For 7 crystals of space group C2/m that contain phosphorus, the volume per atom and shear modulus were calculated with MACE-MPA-0 using MACE and are given below.

| crystal | volume per atom (Å³) | shear modulus (GPa) |
|---|---|---|
| In4PIO4 | 19.58 | 22 |
| Ni2AsP | 13.51 | 55 |
| TaAsP | 16.90 | 80 |
| Co3Bi2P2 | 16.88 | 29 |
| YSc3In2P5N | 19.10 | 41 |
| Bi4PBrO4 | 20.47 | 20 |
| TaNb4P5 | 16.14 | 65 |

As a rule, crystals whose shear modulus is higher have a smaller volume per atom. An exception is formed by TaAsP and Ni2AsP: TaAsP has the higher shear modulus (80 GPa against 55 GPa), yet its volume per atom is larger (16.90 Å³ against 13.51 Å³).